For 9 crystals of space group C2, the minimum optical phonon frequency and volume per atom were computed at the PET-MAD-S 1.6 level with UPET. The results are collected in the table.

\begin{tabular}{lrr}
\hline
crystal & min. optical phonon at Γ (cm⁻¹) & volume per atom (Å³) \\
\hline
Au4Br3N3 & -128.67 & 20.44 \\
Zn2Al3InSe8 & 48.86 & 24.93 \\
Mg10GaTl & 54.17 & 22.09 \\
Cd2Sn2AsP3 & 56.40 & 26.19 \\
Cd2Ge2AsP3 & 60.78 & 23.14 \\
Cd2Si2AsP3 & 63.60 & 21.88 \\
Ga4As3F3 & 68.49 & 18.74 \\
Ta3Si5Ge & 119.02 & 14.52 \\
Re2N3F3 & 151.09 & 12.67 \\
\hline
\end{tabular}

The minimum optical phonon frequency ranges from -128.67 cm⁻¹ for Au4Br3N3 to 151.09 cm⁻¹ for Re2N3F3. Crystals with a larger volume per atom tend to have a lower minimum optical phonon frequency. This tendency is not followed by Cd2Sn2AsP3 and Au4Br3N3. Although Cd2Sn2AsP3 has the larger volume per atom (26.19 Å³ against 20.44 Å³), its minimum optical phonon frequency is higher (56.40 cm⁻¹ against -128.67 cm⁻¹). Along Cd2Si2AsP3 63.60 cm⁻¹, Cd2Ge2AsP3 60.78 cm⁻¹, Cd2Sn2AsP3 56.40 cm⁻¹, where only one element changes down a group of the periodic table, the minimum optical phonon frequency decreases steadily. In the table of phonon frequencies, a negative value is used to denote an imaginary frequency, and such a frequency indicates that the structure is not stable in this form.